Calculated values of the mean nearest-neighbour distance and surface energy are reported for 13 films that contain nickel. SevenNet was used throughout, with SevenNet-l3i5 as the method.

| crystal | crystal structure | film | mean nearest-neighbour distance (Å) | surface energy (J/m²) |
|---|---|---|---|---|
| NiSi(100) | Pnma | 5.1 Å | 2.30 | 2.003 |
| CoNi2Si6(100) | I4/mmm | 5.7 Å | 2.31 | 1.346 |
| TiNiSi4(11-20) | R-3m | 5.5 Å | 2.38 | 1.508 |
| Ni2Ge3(10-10) | P-3m1 | 10.5 Å | 2.39 | 0.752 |
| NiRhAs(100) | P4/nmm | 7.1 Å | 2.39 | 1.170 |
| HfNiSi2(100) | Pmn2_1 | 7.7 Å | 2.42 | 1.285 |
| CrNi3(11-20) | P-6m2 | 7.4 Å | 2.43 | 2.671 |
| CoNi(110) | P4/mmm | 8.6 Å | 2.44 | 2.599 |
| Ni2Pd(11-20) | CdI2 type | 6.5 Å | 2.45 | 1.898 |
| Al3NiCuPt(110) | P4mm | 4.2 Å | 2.48 | 1.116 |
| NiPdTe4(010) | C2/m | 4.0 Å | 2.51 | 0.256 |
| Zr2HfAl3Ni3(010) | Amm2 | 11.8 Å | 2.53 | 1.693 |
| NiRu(110) | P4/mmm | 5.4 Å | 2.59 | 2.344 |

For the crystals in the table, the mean nearest-neighbour distance gives no clear indication of the surface energy. Among the crystals considered, CrNi3(11-20) has the highest surface energy, at 2.671 J/m², while the lowest surface energy, 0.256 J/m², is obtained for NiPdTe4(010). For HfNiSi2(100) and CrNi3(11-20), the mean nearest-neighbour distance is practically identical, at 2.42 Å and 2.43 Å, whereas the surface energy differs markedly, at 1.285 J/m² and 2.671 J/m².